For 12 crystals of space group Pmm2, the density of states near the Fermi level and Fermi velocity were calculated with PBEsol using FLEUR MaX-R8.1, and the values are given below. Unlike the other columns, the mean atomic mass follows directly from the formula.

| crystal | DOS within 0.2 eV of the Fermi level (states/eV per atom) | mean atomic mass (u) | mean Fermi velocity (×10⁵ m/s) |
|---|---|---|---|
| CrMoC2 | 0.3 | 42.99 | 4.04 |
| AlGaAsN | 0.2 | 46.41 | 4.61 |
| TiWC2 | 0.8 | 63.93 | 2.67 |
| NiCu2Ag | 0.5 | 73.41 | 4.71 |
| CoCu2Ag | 0.9 | 73.47 | 2.94 |
| TaNbC2 | 0.8 | 74.47 | 3.57 |
| TaNbP2 | 0.2 | 83.95 | 3.44 |
| Y2ZrNb | 1.2 | 90.49 | 2.49 |
| GaBiAsP | 0.3 | 96.15 | 5.24 |
| YZrTaV | 1.1 | 103.01 | 2.99 |
| Cu2AgPt | 0.4 | 107.51 | 6.59 |
| ScZrHf2 | 0.8 | 123.29 | 2.72 |

A tendency is seen for the density of states near the Fermi level to fall as the Fermi velocity rises: a higher Fermi velocity mostly goes with a lower density of states near the Fermi level. This tendency is not followed by NiCu2Ag and TaNbP2. Although NiCu2Ag has the higher Fermi velocity (4.71 ×10⁵ m/s, compared with 3.44 ×10⁵ m/s for TaNbP2), its density of states near the Fermi level of 0.5 states/eV per atom is higher than the 0.2 states/eV per atom of TaNbP2. For the 3 entries that contain zirconium, the mean density of states near the Fermi level comes to 1.0 states/eV per atom. The other entries give a mean of 0.5 states/eV per atom.